Transverse speed of sound, formation energy, entropy at 298 K and Poisson's ratio of crystals of two elements, calculated values

This brief covers 12 crystals of two elements. Their transverse speed of sound, formation energy, entropy at 298 K and Poisson's ratio, as listed in the table, were calculated with PET-OMAD-S in UPET.

| crystal | structure | transverse speed of sound (km/s) | formation energy (eV/atom) | entropy at 298 K (J/(K·mol of atoms)) | Poisson's ratio |
|---|---|---|---|---|---|
| BeS | zinc blende | 5.10 | −1.11 | 15 | 0.2244 |
| TiC | rock salt | 5.59 | −0.93 | 13 | 0.2613 |
| TiSi | Pnma | 4.72 | −0.86 | 21 | 0.2272 |
| PbS | rock salt | 1.81 | −0.55 | 46 | 0.2952 |
| ZrAl3 | Cu3Au type | 3.71 | −0.47 | 26 | 0.2468 |
| InAu2 | I4/mmm | 0.81 | −0.14 | 52 | 0.4546 |
| InN | wurtzite | 2.65 | −0.02 | 23 | 0.3331 |
| IrRu | P-3m1 | 3.27 | −0.01 | 31 | 0.2679 |
| Te5Se | P1 | 1.35 | 0.00 | 48 | 0.3051 |
| SnPb | P4/mmm | 0.98 | 0.10 | 60 | 0.4101 |
| Pd3Ru | Cu3Au type | 2.84 | 0.22 | 33 | 0.3066 |
| SnC | wurtzite | 3.36 | 0.75 | 21 | 0.2448 |

In general, the entropy at 298 K is lower where the transverse speed of sound is higher, although the trend is not strict. IrRu and InN run against this tendency. The transverse speed of sound of IrRu is higher (3.27 km/s against 2.65 km/s), yet its entropy at 298 K is higher (31 J/(K·mol of atoms) against 23 J/(K·mol of atoms)). Of all entries, the entropy at 298 K is highest for SnPb, at 60 J/(K·mol of atoms), and lowest for TiC, at 13 J/(K·mol of atoms).